We calculated band gaps for 15 crystals that contain oxygen with PBEsol, running SIESTA. The values follow. Unlike the other columns, mean atomic mass is taken from the formula, not calculated.

| crystal | structure | band gap (eV) | mean atomic mass (u) |
|---|---|---|---|
| Sr2TaBiO6 | I4/m | 2.7 | 66.1 |
| La2O3 | P-3m1 | 3.8 | 65.2 |
| ZnCdO2 | P3m1 | 0.0 | 52.4 |
| VWO5 | I4mm | 0.0 | 45.0 |
| ZrGeO3 | Amm2 | 2.4 | 42.4 |
| ScInO3 | P3m1 | 2.0 | 41.6 |
| NbVWO8 | Cm | 1.2 | 41.4 |
| Mg4Ta2O9 | P-3 | 0.5 | 40.2 |
| SrZrFe2O6 | P4/mmm | 0.0 | 38.7 |
| TiNi2SnO6 | R3 | 0.9 | 38.0 |
| Nb2O5 | Pbam | 2.4 | 38.0 |
| Mn4AgO8 | R-3m | 0.0 | 35.0 |
| MgZrO3 | I4/mcm | 2.0 | 32.7 |
| Ca2NbAlO6 | P4/mmm | 1.1 | 29.6 |
| CaTiO3 | P4mm | 2.1 | 27.2 |

Knowing the band gap of a crystal here says little about its mean atomic mass. Whether every crystal here can actually be made is not shown by calculations of this kind. Some exist only on paper.